**Films with (11-20) faces, with computed work function, net spin moment per atom and surface energy**

The following values of work function, net spin moment per atom and surface energy were computed for 15 films with (11-20) faces. All calculations were performed with PBEsol in SIESTA.

```
crystal         crystal structure   film  work function (eV)  net moment per atom (μB)  surface energy (J/m²)
MnTe(11-20)             NiAs type  6.2 Å               4.319                       2.0                    0.8
Cr2SbTe(11-20)              P-6m2  6.0 Å               4.289                       1.7                    1.1
MnFeTe2(11-20)              P-3m1  4.1 Å               4.556                       1.7                    0.6
CrSb(11-20)             NiAs type  5.9 Å               4.292                       1.5                    1.4
MnCoGe(11-20)            P6_3/mmc  6.0 Å               4.626                       1.2                    2.1
CoPd(11-20)               WC type  5.3 Å               4.462                       1.1                    2.3
CoNiPt(11-20)                P3m1  3.9 Å               4.701                       1.0                    2.7
NbMnAs2(11-20)              P-3m1  5.1 Å               4.451                       0.9                    1.6
CoAg(11-20)               WC type  9.3 Å               4.069                       0.9                    1.4
CoCu(11-20)               WC type  7.4 Å               4.335                       0.8                    2.7
CoRu(11-20)                  R-3m  6.5 Å               4.278                       0.7                    3.2
Ni(11-20)                     hcp  6.1 Å               4.191                       0.7                    3.2
CoNiCu4(11-20)               R-3m  3.8 Å               4.560                       0.3                    1.7
NiCu(11-20)                  R-3m  4.9 Å               4.362                       0.2                    2.8
TaVN2(11-20)                P-6m2  7.1 Å               3.817                       0.2                    3.5
```

Averaged over the 3 crystals that contain tellurium, the net spin moment per atom comes to 1.8 μB, against 0.8 μB for the crystals that do not. On the whole, a larger net spin moment per atom is accompanied by a lower surface energy, though some exceptions occur. An exception to this is found in MnCoGe(11-20) and CoAg(11-20). The net spin moment per atom of MnCoGe(11-20) is larger (1.2 μB against 0.9 μB), yet its surface energy is higher, at 2.1 J/m² compared with 1.4 J/m². Likewise, the tendency is not followed by CoNiPt(11-20) and CoNiCu4(11-20). For CoNiPt(11-20), a net spin moment per atom of 1.0 μB is found, against 0.3 μB for CoNiCu4(11-20), while the surface energy of CoNiPt(11-20) (2.7 J/m²) is higher than that of CoNiCu4(11-20) (1.7 J/m²).